## Surface energy relative to the bulk and H2, electron affinity and band gap results for films that contain silicon

The table below lists the surface energy relative to the bulk and H2, electron affinity and band gap of 10 films that contain silicon, calculated with r2SCAN in VASP.

| crystal | crystal structure | film | surface energy against bulk and H2 (J/m²) | electron affinity (eV) | band gap (eV) |
|---|---|---|---|---|---|
| SiSn(001) | Pmma | 12.2 Å, H-capped | 0.92 | 4.0 | 0.5 |
| Si3Sn(100) | P2/m | 22.8 Å, H-capped | 0.24 | 3.9 | 0.5 |
| SiGe5(010) | Imm2 | 6.1 Å, H-capped | 0.34 | 3.2 | 1.7 |
| Si5C(100) | I-4m2 | 7.1 Å, H-capped | −0.36 | 3.8 | 0.4 |
| SiGe(110) | zinc blende | 11.8 Å, H-capped | 0.23 | 3.4 | 1.2 |
| SiGe2(100) | Imma | 7.9 Å, H-capped | 0.27 | 3.2 | 1.4 |
| SiGe2Sn(110) | I-42d | 4.2 Å, H-capped | 0.32 | 2.9 | 2.2 |
| Si2Ge3Sn(100) | Pmn2_1 | 4.0 Å, H-capped | 0.24 | 2.9 | 2.3 |
| Si5Sn(11-20) | P3m1 | 6.0 Å, H-capped | 0.09 | 3.3 | 1.7 |
| SiC(10-10) | wurtzite | 13.4 Å, H-capped | 0.01 | 2.1 | 3.0 |

A larger electron affinity mostly went together with a smaller band gap. SiSn(001) and Si5C(100) went against this trend. SiSn(001) had the larger electron affinity of the two (4.0 eV against 3.8 eV), yet its band gap was larger: 0.5 eV against 0.4 eV. The largest electron affinity in the table belonged to SiSn(001), at 4.0 eV, and the smallest to SiC(10-10), at 2.1 eV.